Crystals of space group P4_2/mnm: density, band gap and mean nearest-neighbour distance

The density, band gap and mean nearest-neighbour distance tabulated here were calculated for 8 crystals of space group P4_2/mnm. The calculations used optB88-vdW and were run in SIESTA 5.4.2. Mean atomic masses are included for reference. They are fixed by the composition and do not come from the calculations.

```
crystal  density (g/cm³)  mean atomic mass (u)  band gap (eV)  mean nearest-neighbour distance (Å)
SiO2               4.100                  20.0           4.91                                1.785
ZrO2               5.224                  41.1           3.43                                2.114
MgSe               3.048                  51.6           2.63                                2.578
TiO2               4.167                  26.6           1.78                                1.961
ZnSe               4.748                  72.2           1.27                                2.475
CdSe               5.094                  95.7           0.63                                2.656
GeO2               5.827                  34.9           0.56                                1.921
CdO                6.100                  64.2           0.00                                2.184
```

There is a general tendency for the band gap to be smaller where the density is higher, although the pattern is not strict. ZrO2 and TiO2 illustrate an exception: the density of ZrO2 (5.224 g/cm³) is higher than that of TiO2 (4.167 g/cm³), but the band gap of ZrO2 (3.43 eV) is larger than that of TiO2 (1.78 eV). Of the crystals listed, SiO2 has the largest band gap, at 4.91 eV, and CdO the smallest band gap, at 0.00 eV.